# Ionisation energy, minimum direct gap and electron affinity in a set of films that contain arsenic

Listed here are 10 films that contain arsenic together with their ionisation energy, minimum direct gap and electron affinity. The values come from r2SCAN+rVV10 calculations run in VASP. The structures used here come from an earlier relaxation with PBEsol.

| crystal | crystal structure | film | ionisation energy (eV) | minimum direct gap (eV) | electron affinity (eV) |
|---|---|---|---|---|---|
| BaZnAsF(100) | P4/nmm | 8.4 Å | 3.76 | 1.34 | 2.420 |
| Ga2AsN(11-20) | P3m1 | 3.6 Å | 5.54 | 2.34 | 3.195 |
| Al5As3P2(100) | I-4m2 | 4.0 Å | 5.95 | 2.49 | 3.685 |
| Al3Ga2AsP4(11-20) | R3m | 3.9 Å | 6.00 | 2.48 | 3.720 |
| In2SbAs(110) | – | 9 Å, Sb at the surface | 4.68 | 0.93 | 3.788 |
| Ga5Sb4As(010) | Cm | 4.3 Å | 5.08 | 1.56 | 3.857 |
| AlIn2Sb2As(11-20) | P3m1 | 8.9 Å | 5.06 | 1.21 | 3.938 |
| In3As2P(11-20) | P3m1 | 8.5 Å | 5.26 | 1.32 | 3.939 |
| InAs(110) | – | 9 Å, As at the surface | 5.16 | 1.16 | 4.001 |
| CoAs2(010) | P2_1/c | 11.6 Å | 5.17 | 0.37 | 4.959 |

As a rule, the minimum direct gap is smaller where the electron affinity is larger, though the trend is not strict. The trend does not hold for Al3Ga2AsP4(11-20) and BaZnAsF(100). Although Al3Ga2AsP4(11-20) has a larger electron affinity (3.720 eV versus 2.420 eV), its minimum direct gap is larger, at 2.48 eV compared with 1.34 eV. At 2.49 eV, the minimum direct gap of Al5As3P2(100) is the largest in the set. At the other end is CoAs2(010), with 0.37 eV. The mean minimum direct gap is 2.13 eV among the 3 crystals that contain gallium and 1.26 eV among those that do not. Compare Al3Ga2AsP4(11-20) (electron affinity 3.720 eV, minimum direct gap 2.48 eV) with In2SbAs(110) (electron affinity 3.788 eV, minimum direct gap 0.93 eV): the first property is nearly equal, the second is not.